### The minimum direct gap, mean nearest-neighbour distance and density of crystals of three elements

For 10 crystals of three elements I calculated the minimum direct gap, mean nearest-neighbour distance and density with HSE06, using the unnamed plane-wave code, and the following table sets out the results. The mean atomic mass in the table is not a result of the calculations. It follows directly from the formula.

```
crystal   structure  minimum direct gap (eV)  mean atomic mass (u)  mean nearest-neighbour distance (Å)  density (g/cm³)
Ga4SbAs3         Cm                    0.516                    78                               2.4858            5.321
Pb2SeS       P4/mmm                    0.694                   131                               3.0359            7.786
TiPbSe3        P4mm                    0.782                    98                               2.5148            5.711
Sc2GeTe4      I-4m2                    0.806                    96                               2.8945            5.525
Li9BiSb2       Immm                    1.148                    43                               2.8268            4.029
BaTiS3         P4mm                    1.249                    56                               2.5204            4.173
Zn3HgS4        P3m1                    1.882                    66                               2.3687            5.101
SrTiO3       I4/mcm                    3.386                    37                               2.0967            5.160
PbTiO3         P4mm                    3.962                    61                               1.9662            7.413
Li2ZrF6       P-31m                    9.232                    24                               2.0213            3.619
```

Where the minimum direct gap is larger, the mean atomic mass is mostly lower. Not every pair fits. For TiPbSe3 and Ga4SbAs3 the minimum direct gap is 0.782 eV and 0.516 eV, the mean atomic mass 98 u and 78 u, so TiPbSe3 has the higher mean atomic mass in spite of its larger minimum direct gap. The minimum direct gap ranges from 0.516 eV for Ga4SbAs3 up to 9.232 eV for Li2ZrF6.